This table summarizes formation energy, density and band gap of 16 crystals of space group R3m, as computed at the PBE level with VASP.

| crystal | formation energy (eV/atom) | density (g/cm³) | band gap (eV) |
|---|---|---|---|
| CaTiO3 | −3.1131 | 3.78 | 2.396 |
| SrZrHfPbO6 | −2.9337 | 7.50 | 3.557 |
| Ba4Ti3SnO12 | −2.8697 | 6.04 | 2.797 |
| Zr2SiGeO8 | −2.7388 | 2.28 | 4.579 |
| Si3GeO8 | −2.4627 | 2.16 | 4.594 |
| LiFeO2 | −1.4516 | 4.11 | 0.000 |
| ScAl2InN4 | −0.8795 | 5.40 | 1.552 |
| InTlGeI3Cl3 | −0.6537 | 4.39 | 0.209 |
| Cd5Hg3Se4S4 | −0.4466 | 5.90 | 0.000 |
| CuAgCl2 | −0.4230 | 4.33 | 0.322 |
| Cd6HgTe7 | −0.4159 | 5.77 | 0.203 |
| Mn2ZnCdTe4 | −0.2657 | 5.10 | 0.265 |
| AlCoNi2 | −0.1045 | 7.25 | 0.000 |
| In5Bi2Sb3 | −0.0657 | 5.94 | 0.000 |
| K5AuCS | 0.0036 | 2.32 | 0.000 |
| Ge4Sn7C3 | 0.5712 | 5.77 | 0.000 |

Crystals with a higher formation energy tend to have a smaller band gap. An exception is Mn2ZnCdTe4, whose formation energy of −0.2657 eV/atom exceeds that of LiFeO2 (−1.4516 eV/atom), yet whose band gap (0.265 eV) is larger than that of LiFeO2 (0.000 eV). An additional deviation involves Si3GeO8 and CaTiO3. Despite a higher formation energy of −2.4627 eV/atom against −3.1131 eV/atom for CaTiO3, Si3GeO8 has a band gap of 4.594 eV, which is larger than the value of 2.396 eV for CaTiO3. Crystals that contain oxygen (6 in total) have a mean band gap of 2.987 eV, against 0.255 eV for the others.